**Calculated distance to the site's neighbours, maximum gap near the Fermi level and change in volume per atom of point defects in crystals that contain boron**

The table below lists distance to the site's neighbours, maximum gap near the Fermi level and change in volume per atom for 15 point defects in crystals that contain boron, all calculated with PBEsol in GPAW.

| crystal | crystal structure | defect | mean distance to neighbours (Å) | max. gap near the Fermi level (eV) | change in volume (%) |
|---|---|---|---|---|---|
| GePbB2O6 | R-3 | Si-doped, cell of 40 atoms | 1.708 | 2.206 | 4.184 |
| CuBS2 | I-42d | 12.5% Si, +0.5% biaxial strain in the (001) plane | 2.155 | 1.600 | 1.976 |
| MgTiB2O6 | R-3 | 25% Cu | 2.112 | 1.598 | -0.417 |
| B4C | R-3m | 8.33% Si | 1.967 | 1.368 | 7.743 |
| GeB12C2 | Cm | Si-doped, cell of 30 atoms | 2.119 | 1.192 | 3.004 |
| B6AsP5 | Cm | Se-doped, cell of 24 atoms | 2.085 | 0.815 | 1.435 |
| B5As2P3 | Imm2 | 16.7% S | 2.007 | 0.788 | -0.148 |
| Al3BAs4 | Amm2 | Zn-doped, cell of 32 atoms | 2.493 | 0.773 | 2.191 |
| LiBC | P6_3/mmc | Ge-doped, cell of 54 atoms | 1.822 | 0.772 | 3.572 |
| AlBAs2 | I2_12_12_1 | P-doped, cell of 32 atoms | 2.022 | 0.738 | -0.870 |
| Al2B3P5 | Cm | Hg-doped, cell of 30 atoms | 2.434 | 0.645 | 4.636 |
| B3PN2 | Cm | S-doped, cell of 36 atoms | 1.889 | 0.586 | 3.460 |
| BP | Imm2 | Sn-doped, −1.2% biaxial strain in the (110) plane, cell of 32 atoms | 2.165 | 0.480 | 1.256 |
| CsBC7 | Amm2 | 3.57% P | 1.703 | 0.394 | 3.418 |
| Al2BP3 | P3m1 | Pb-doped, cell of 24 atoms | 2.588 | 0.280 | 2.383 |

In this set, the maximum gap near the Fermi level does not follow the distance to the site's neighbours in any recognizable way. In this set the maximum gap near the Fermi level is largest for Si-doped GePbB2O6 (2.206 eV) and smallest for Pb-doped Al2BP3 (0.280 eV). Similar distance to the site's neighbours does not imply similar maximum gap near the Fermi level: MgTiB2O6 with 25% Cu (2.112 Å, 1.598 eV) and Se-doped B6AsP5 (2.085 Å, 0.815 eV) show this.